### Computed surface energy, band gap, mean nearest-neighbour distance and density of states near the Fermi level for films with (110) faces

The table below lists the surface energy, band gap, mean nearest-neighbour distance and density of states near the Fermi level of 10 films with (110) faces, all of which were calculated with AM05 in SIESTA 5.4.2.

```
crystal	crystal structure	film	surface energy (J/m²)	band gap (eV)	mean nearest-neighbour distance (Å)	DOS within 0.2 eV of the Fermi level (states/eV per atom)
YSc2N3(110)	I4/mmm	9.3 Å	1.091	0.0	2.209	0.0
NiSi(110)	P2_13	9.6 Å	1.437	0.0	2.300	0.4
AlRu(110)	CsCl type	8.4 Å	2.624	0.0	2.563	0.8
FeNi(110)	P4/mmm	8.7 Å	3.000	0.0	2.434	0.9
MnCoNiPd(110)	Pmm2	6.5 Å	2.144	0.0	2.432	1.0
VFe(110)	CsCl type	8.0 Å	2.795	0.0	2.371	1.0
Fe(110)	bcc	9.9 Å	3.130	0.0	2.402	1.1
InCoCuAu(110)	F-43m	4.3 Å	1.415	0.0	2.586	1.2
LiSc(110)	P4/mmm	12.5 Å	1.003	0.0	2.953	1.4
NiRu(110)	P4/mmm	10.9 Å	3.115	0.0	2.500	1.6
```

At the upper end of the surface energy values stands Fe(110) with 3.130 J/m², and at the lower end stands LiSc(110) with 1.003 J/m². The values of density of states near the Fermi level give no useful indication of the surface energy within this set of crystals.